Maximum atomic spin moments in crystals that contain cobalt, calculated values

The table holds 13 crystals that contain cobalt. It lists their maximum atomic spin moments. SIESTA 5.4.2 was used to compute these with vdW-DF2. The geometry of each crystal was first relaxed with PBEsol. The mean atomic mass is a property of the formula. The calculations do not produce it.

\begin{tabular}{lrr}
\hline
crystal & mean atomic mass (u) & max. spin moment of an atom (μB) \\
\hline
Co3Sn2S2 (R-3m) & 68.3 & 0.33 \\
Co2Ge (Pnma) & 63.5 & 0.65 \\
Al2Co9Ge (P-3m1) & 54.7 & 1.21 \\
Co2Ni (CdI2 type) & 58.9 & 1.59 \\
Co3Ag (P-6m2) & 71.2 & 1.62 \\
CoNi (WC type) & 58.8 & 1.63 \\
Co3Pd (P-6m2) & 70.8 & 1.71 \\
Co7Pd6Pt (P4/mmm) & 89.0 & 1.85 \\
CoNiPdPt (Pmmm) & 104.8 & 1.88 \\
MgCoO2 (R-3m) & 28.8 & 2.57 \\
MgCoO2 (P3m1) & 28.8 & 2.58 \\
MnCo2Si (Heusler) & 50.2 & 3.00 \\
MnCoNi2Pd2Pt2 (Pmmm) & 104.3 & 3.74 \\
\hline
\end{tabular}

No clear link between the mean atomic mass and the maximum atomic spin moment appears in this table. Consider the 3 crystals that contain platinum. On average their maximum atomic spin moment is 2.49 μB. The other crystals average 1.69 μB. A similar mean atomic mass does not mean a similar maximum atomic spin moment. CoNiPdPt and MnCoNi2Pd2Pt2 show this. Their mean atomic masses are 104.8 u and 104.3 u, their maximum atomic spin moments 1.88 μB and 3.74 μB.